Computed effective electron mass, band gap and effective hole mass of crystals of three elements

Calculated with MS2 in VASP 6.6.1, the effective electron mass, band gap and effective hole mass of 8 crystals of three elements are collected in the table below. Structures used here come from an earlier relaxation with r2SCAN. Mean atomic masses in the table follow from the formulas and are not results of the calculations.

```
crystal,structure,electron mass (mₑ),band gap (eV),mean atomic mass (u),hole mass (mₑ)
Zn2SeS,P3m1,0.2,1.80,60.45,0.4
Mg2SeS,P3m1,0.3,3.37,39.91,0.9
Mg5Cd2Se7,Immm,0.3,0.69,64.22,0.9
ScTaO4,P2_1/c,0.7,2.82,48.32,2.6
Si3Ge3N8,P31c,0.4,3.92,29.59,1.4
Hf3Si3N8,P31c,1.6,2.54,52.27,1.1
Ag3AsS3,R3c,0.5,1.26,70.67,0.6
Cd6SeS5,Cm,0.1,1.34,76.14,0.4
```

With 1.6 mₑ, Hf3Si3N8 has the largest effective electron mass listed, while Cd6SeS5 has the smallest at 0.1 mₑ. Effective electron mass and effective hole mass tend to rise together here: a larger effective hole mass mostly comes with a larger effective electron mass. Mg2SeS and Ag3AsS3 go against this tendency. The effective hole mass of Mg2SeS is larger (0.9 mₑ against 0.6 mₑ), but its effective electron mass is smaller (0.3 mₑ against 0.5 mₑ). Averaged over the 4 crystals that contain selenium, the effective electron mass is 0.2 mₑ. For the rest it is 0.8 mₑ.